The table below lists 13 nickel vacancies with their maximum shift of a host atom, outward shift of the neighbours and defect formation energy, all calculated with PBE in the unnamed plane-wave code.

| crystal | crystal structure | defect | max. shift of a host atom (Å) | mean outward shift of neighbours (Å) | defect formation energy (eV) |
|---|---|---|---|---|---|
| ZrNiRuSi2 | I-4m2 | Ni vacancy, cell of 24 atoms | 0.2 | -0.239 | 2.2 |
| Ni2Si | antifluorite | Ni vacancy, cell of 23 atoms | 0.1 | -0.080 | 1.5 |
| Ni5Pt3Si8 | Cm | Ni vacancy (site 4 of 4), cell of 31 atoms | 0.2 | -0.049 | 1.5 |
| Fe2CoNi5 | Pmmm | Ni vacancy (site 4 of 4), cell of 31 atoms | 0.1 | -0.028 | 1.9 |
| Fe3Ni2 | C2/m | Ni vacancy, cell of 29 atoms | 0.0 | -0.022 | 1.8 |
| NiCu2 | I4/mmm | Ni vacancy, cell of 26 atoms | 0.0 | -0.020 | 1.3 |
| TiNi | P2_1/m | Ni vacancy, −1.5% biaxial strain in the (010) plane, cell of 23 atoms | 0.1 | -0.019 | 1.2 |
| Fe2Ni3 | R-3m | Ni vacancy (next to 12 Ni), cell of 34 atoms | 0.0 | -0.017 | 1.6 |
| Co3Ni3P4 | Pmm2 | Ni vacancy (11-fold site), cell of 29 atoms | 0.1 | -0.016 | 1.2 |
| NiRu3 | P-6m2 | Ni vacancy, +1% biaxial strain in the (0001) plane, cell of 35 atoms | 0.0 | -0.005 | 2.0 |
| Al2NiRu | P4/mmm | Ni vacancy, cell of 31 atoms | 0.0 | 0.002 | 1.4 |
| Zr2Ni | I4/mcm | Ni vacancy, cell of 23 atoms | 0.1 | 0.005 | 2.0 |
| LaNiSi | I4_1md | Ni vacancy, cell of 29 atoms | 0.2 | 0.160 | 1.4 |

The mean defect formation energy is 1.9 eV among the 3 crystals that contain ruthenium and 1.5 eV among the rest. For this set of crystals, the defect formation energy and the outward shift of the neighbours vary without any clear link between them. We treat the defects as neutral, and we take the pure elements as the reservoir for atoms that are added or removed.